### Linear thermal expansion coefficient at 300 K and elastic constant C44 of crystals that contain silicon

Here we look at 7 crystals that contain silicon. Their linear thermal expansion coefficient at 300 K and elastic constant C44 were calculated with PBEsol in VASP and are given in the table. Note for the mean atomic mass: it comes from the formula alone, not from the calculations.

| crystal | structure | linear thermal expansion at 300 K (×10⁻⁶/K) | mean atomic mass (u) | C44 (GPa) |
|---|---|---|---|---|
| LiPd2Si | Heusler | 13.14 | 61.97 | 83.9 |
| CaSi2 | P4_332 | 11.27 | 32.08 | 38.2 |
| SrSi2 | P4_332 | 11.14 | 47.93 | 47.7 |
| BaSi2 | P4_332 | 11.11 | 64.50 | 46.0 |
| MoSiAs | P4/nmm | 10.00 | 66.32 | 94.5 |
| WSi2 | P6_222 | 6.95 | 80.00 | 145.5 |
| TiSiN2 | R-3m | 6.05 | 25.99 | 233.4 |

LiPd2Si has the largest linear thermal expansion coefficient at 300 K here, 13.14 ×10⁻⁶/K, while TiSiN2 has the smallest linear thermal expansion coefficient at 300 K, 6.05 ×10⁻⁶/K. Crystals with a larger linear thermal expansion coefficient at 300 K mostly have a lower elastic constant C44. LiPd2Si and BaSi2 go against this. Although LiPd2Si has the larger linear thermal expansion coefficient at 300 K of the two, 13.14 ×10⁻⁶/K against 11.11 ×10⁻⁶/K, its elastic constant C44 is higher, 83.9 GPa against 46.0 GPa. The series CaSi2 11.27 ×10⁻⁶/K, SrSi2 11.14 ×10⁻⁶/K, BaSi2 11.11 ×10⁻⁶/K swaps one element for the next one down its group, and each step lowers the linear thermal expansion coefficient at 300 K.